Using GPAW with PBEsol, I obtained electron affinity and ionisation energy for 10 films with (10-10) faces. These are listed in the table.

```
crystal	crystal structure	film	electron affinity (eV)	ionisation energy (eV)
GaF3(10-10)	R-3c	7.2 Å	5.99	9.6
LuF3(10-10)	P-3m1	6.6 Å	1.96	8.5
MgSe(10-10)	wurtzite	3.7 Å	3.08	6.2
GaInS3(10-10)	R32	7.3 Å	4.80	6.2
BN(10-10)	wurtzite	4.4 Å	1.23	5.8
Mg3Zn2CdTe6(10-10)	P31m	6.7 Å	3.39	5.7
RbZnBr3(10-10)	P6_3/mmc	6.4 Å	2.24	5.6
AlAs(10-10)	wurtzite	6.9 Å	3.91	5.4
Rb2LiRhCl6(10-10)	P-3m1	17.9 Å	3.56	5.2
LiSbTe2(10-10)	P-3m1	7.4 Å	4.11	5.0
```

No clear connection between the ionisation energy and the electron affinity shows up in these results. Of all the crystals, GaF3(10-10) has the highest ionisation energy, at 9.6 eV, and LiSbTe2(10-10) has the lowest, at 5.0 eV.